### The minimum direct gap, effective electron mass and volume per atom of crystals that contain zinc

Using VASP 6.6.1 and HSE06, we calculated the minimum direct gap, effective electron mass and volume per atom for 11 crystals that contain zinc, and the table shows the results. The mean atomic mass is simply worked out from the formula, not calculated like the other properties.

| crystal | structure | mean atomic mass (u) | minimum direct gap (eV) | electron mass (mₑ) | volume per atom (Å³) |
|---|---|---|---|---|---|
| ZnTe | zinc blende | 96.5 | 2.2 | 0.12 | 29.0 |
| ZnSnO3 | R3c | 46.4 | 3.2 | 0.23 | 11.3 |
| ZnBeS2 | I-42d | 34.6 | 4.2 | 0.38 | 16.9 |
| TiZnO3 | I4/mcm | 32.2 | 3.1 | 0.33 | 10.4 |
| ZnAlSbSe | R3m | 73.3 | 1.0 | 0.14 | 26.4 |
| ZnSiN2 | R-3m | 30.4 | 4.4 | 0.41 | 8.5 |
| ZnSiSbP | I2_12_12_1 | 61.5 | 1.1 | 0.21 | 23.0 |
| KLiZnTe2 | I-4m2 | 73.3 | 2.4 | 0.19 | 29.0 |
| Zn4SiSn3P8 | C2 | 55.8 | 2.1 | 0.38 | 21.8 |
| ZnAlNO | Pmc2_1 | 30.6 | 3.9 | 0.28 | 11.1 |
| ZnGeP2 | I-42d | 50.0 | 2.1 | 0.33 | 20.1 |

Crystals with a larger effective electron mass tend to have a lower mean atomic mass, though not in every case. Zn4SiSn3P8 and ZnAlNO go against this trend. Zn4SiSn3P8 has the larger effective electron mass (0.38 mₑ against 0.28 mₑ), yet its mean atomic mass is higher, at 55.8 u against 30.6 u. ZnSiN2 has the largest effective electron mass in the table, at 0.41 mₑ, and ZnTe the smallest, at 0.12 mₑ.